**Mean nearest-neighbour distance and effective hole mass of crystals of space group I4mm that contain oxygen**

For 13 crystals of space group I4mm that contain oxygen, the mean nearest-neighbour distance and effective hole mass were calculated at the PBEsol level in VASP 6.6.1. The results are tabulated below.

```
crystal      mean nearest-neighbour distance (Å)  hole mass (mₑ)
SrYGaO4                                   2.0551           1.661
Sr3ScNbO7                                 2.1100           1.520
Sr3HfTiO7                                 2.1230           1.380
LuMgScO4                                  1.9216           1.176
LaScZnO4                                  1.9727           0.705
ScBiSO2                                   2.3220           0.642
HfTiPb3O7                                 2.1208           0.621
ZrTiSn2O6                                 2.0008           0.470
ScBiSeO2                                  2.3479           0.456
Th4SeS3O4                                 2.5803           0.387
Ca4AsPO                                   2.5332           0.369
Th4Se3SO4                                 2.6086           0.352
BaSr2CaSb2O                               2.7983           0.233
```

Crystals with a larger effective hole mass generally had a smaller mean nearest-neighbour distance. The trend did not hold for Sr3HfTiO7 compared with ZrTiSn2O6. Although Sr3HfTiO7 had the larger effective hole mass (1.380 mₑ versus 0.470 mₑ), its mean nearest-neighbour distance (2.1230 Å) was larger than that of ZrTiSn2O6 (2.0008 Å). Another departure from the tendency was recorded for SrYGaO4 against LuMgScO4. Although SrYGaO4 had the larger effective hole mass of the two (1.661 mₑ versus 1.176 mₑ), its mean nearest-neighbour distance was larger than that of LuMgScO4 (2.0551 Å versus 1.9216 Å). The mean nearest-neighbour distance was largest for BaSr2CaSb2O (2.7983 Å) and smallest for LuMgScO4 (1.9216 Å).